# A table of mean nearest-neighbour distance and surface energy for films with (101) faces

The values in the table below are the mean nearest-neighbour distance and surface energy of 15 films with (101) faces, calculated with MACE-MPA-0 using MACE 0.3.16.

```
crystal         crystal structure    film  mean nearest-neighbour distance (Å)  surface energy (J/m²)
ScVO4(101)                 I4_1/a   4.4 Å                                 1.79                  0.346
HfGeO4(101)                I4_1/a  13.2 Å                                 1.84                  1.403
ZnGa2S4(101)                I-42m   4.7 Å                                 2.21                  0.450
Co5Si3Ge2(101)             P4/mmm  10.8 Å                                 2.33                  1.131
Bi2SeO2(101)               I4/mmm   7.4 Å                                 2.35                  0.353
Zr2Fe(101)                 I4/mcm   4.2 Å                                 2.44                  1.654
Nb2Ni(101)                 I4/mcm  11.4 Å                                 2.57                  2.232
Ta2Si(101)                 I4/mcm   5.8 Å                                 2.59                  2.556
BaRh2As2(101)              I4/mmm  11.5 Å                                 2.62                  0.732
CoSn2(101)                 I4/mcm   6.2 Å                                 2.62                  0.800
Ti2Pd(101)                 I4/mmm   5.9 Å                                 2.69                  1.952
CrSb2(101)                 I4/mcm   8.6 Å                                 2.75                  0.461
Hf2Ge(101)                 I4/mcm   4.1 Å                                 2.79                  1.777
ZrGeSb(101)                P4/nmm   6.9 Å                                 2.80                  1.061
ThBiSe(101)                P4/nmm  11.6 Å                                 3.05                  0.414
```

I looked for a link between the surface energy and the mean nearest-neighbour distance, but within this table there is none that stands out. The highest surface energy belongs to Ta2Si(101) and the lowest surface energy belongs to ScVO4(101), with values of 2.556 J/m² and 0.346 J/m².